**Mean nearest-neighbour distance and density for crystals of four elements**

For 11 crystals of four elements we ran MACE-MPA-0 calculations in MACE 0.3.16. The table shows the resulting mean nearest-neighbour distance and density. The mean atomic mass does not come out of the calculations but follows from the chemical formula.

| crystal | structure | mean nearest-neighbour distance (Å) | density (g/cm³) | mean atomic mass (u) |
|---|---|---|---|---|
| TiNbGe2O8 | C222 | 1.965 | 4.7 | 34.50 |
| SrHfFe2O6 | R3 | 2.051 | 6.4 | 47.38 |
| Y2TiCoO6 | P4/mmm | 2.053 | 5.5 | 38.06 |
| HfTiPb2O6 | Pmm2 | 2.059 | 8.8 | 73.68 |
| Sr2CuTeO6 | I4/m | 2.105 | 5.8 | 46.24 |
| ScGa2In3N6 | C2/m | 2.213 | 7.3 | 51.08 |
| Co2Pd2Si3Ge | Pm | 2.324 | 7.5 | 60.95 |
| CoNiPd2Ge4 | Pm | 2.414 | 8.6 | 77.62 |
| ZnCu2GeSe4 | I-42m | 2.434 | 5.3 | 72.62 |
| FeCo3Ni3Ge | P4mm | 2.497 | 8.8 | 60.17 |
| Ta2NbCo2Cu | I4/mmm | 2.674 | 12.2 | 106.04 |

Crystals with a higher mean atomic mass tend to have a larger mean nearest-neighbour distance as well, though not in every case. The tendency does not hold for HfTiPb2O6 and FeCo3Ni3Ge. The mean atomic mass of HfTiPb2O6 is 73.68 u and that of FeCo3Ni3Ge is 60.17 u, but the mean nearest-neighbour distance of HfTiPb2O6 (2.059 Å) is smaller than that of FeCo3Ni3Ge (2.497 Å).